# Table of densities of states near the Fermi level for crystals of space group P-3m1

For 9 crystals of space group P-3m1, the densities of states near the Fermi level given here come from r2SCAN calculations run in VASP 6.6.1. The geometries were relaxed with PBE prior to these calculations. The formula alone fixes the mean atomic mass, so this column is not a computed result.

| crystal | DOS within 0.2 eV of the Fermi level (states/eV per atom) | mean atomic mass (u) |
|---|---|---|
| SiSn | 0.246 | 73.4 |
| Zr2MoN3 | 0.504 | 53.4 |
| AlIn2P3 | 0.445 | 58.3 |
| Al6Cu2Ru | 0.370 | 43.3 |
| Ni2Bi3 | 0.624 | 148.9 |
| Cs2TiWI6 | 0.420 | 125.9 |
| ScNbTe2 | 0.442 | 98.3 |
| SrZn2Si2 | 0.549 | 54.9 |
| Cs2MnAuCl6 | 0.446 | 73.0 |

Sorting by density of states near the Fermi level does not bring the mean atomic masses into any clear order. The density of states near the Fermi level of Ni2Bi3, 0.624 states/eV per atom, is the highest density of states near the Fermi level listed, while that of SiSn, 0.246 states/eV per atom, is the lowest density of states near the Fermi level.